Values of work function and density of states near the Fermi level for 10 films that contain titanium. They were calculated in GPAW 26.7.0 with WC. Structures were relaxed with PBE before these calculations.

```
crystal,crystal structure,film,work function (eV),DOS within 0.2 eV of the Fermi level (states/eV per atom)
Ti2Ni(111),–,"10 Å, Ti at the surface",3.00,1.792
Ti4Ni3Mo2(111),–,"10 Å, Mo at the surface",4.58,1.466
Ti4Ni3W2(111),–,"10 Å, W at the surface",4.79,1.251
TiGe2(100),Fddd,6.3 Å,4.09,0.915
TiSi(001),Pnma,12.5 Å,4.10,0.800
TiAl4(001),Immm,21.1 Å,4.62,0.764
TiNbSiGe(010),Cm,7.2 Å,4.24,0.763
Zr2TiTaSi4(100),–,"8 Å, Ta at the surface",3.92,0.628
Ti2SiGe(100),C2/m,4.4 Å,3.69,0.498
TiNbO4(100),Cmmm,10.0 Å,5.06,0.453
```

TiNbO4(100) has the largest work function in the table, 5.06 eV. Ti2Ni(111) has the smallest work function, 3.00 eV. There is no clear link between density of states near the Fermi level and work function here.